# Calculated minimum direct gap and volume per atom of crystals of 5 elements

We report the minimum direct gap and volume per atom of 16 crystals of 5 elements, calculated at the SCAN level with VASP.

```
crystal             minimum direct gap (eV)  volume per atom (Å³)
BaSrHfGeO6 (F-43m)                    4.900                12.623
BaSrHfSnO6 (F-43m)                    4.830                13.840
RbZn2BH2O3 (R32)                      4.777                13.871
RbZn2BBr2O3 (R32)                     4.452                23.220
RbZn2BO3F2 (R32)                      4.405                15.815
K2ZrAlBO6 (R3m)                       4.236                13.810
BaSrZrHfO6 (P2/m)                     4.112                14.210
BaSrZrHfO6 (F-43m)                    3.970                14.276
KPTeH2O3 (Cm)                         3.520                16.289
BaSrHfTiO6 (F-43m)                    2.932                13.128
BaSrHfPbO6 (F-43m)                    2.918                14.655
KCdCClO3 (P-6m2)                      2.093                16.237
KCdHCO3 (P-6m2)                       1.889                13.239
ZrAlAg2BO6 (R3m)                      1.558                12.767
TiGeSn2Se4S4 (C2)                     1.294                28.211
Al3B3SbP2N3 (P31m)                    0.929                12.274
```

The volume per atom ranges from 12.274 Å³ for Al3B3SbP2N3 to 28.211 Å³ for TiGeSn2Se4S4. Across these crystals, the volume per atom gives little guide to the minimum direct gap. BaSrHfGeO6 and ZrAlAg2BO6 are close in volume per atom (12.623 Å³, 12.767 Å³) yet far apart in minimum direct gap (4.900 eV, 1.558 eV). The series BaSrHfGeO6 12.623 Å³, BaSrHfSnO6 13.840 Å³, BaSrHfPbO6 14.655 Å³ shows a volume per atom that increases at every step down the group.

Not all of these crystals are known to be makeable, since calculations of this kind cannot show that, and some exist only on paper.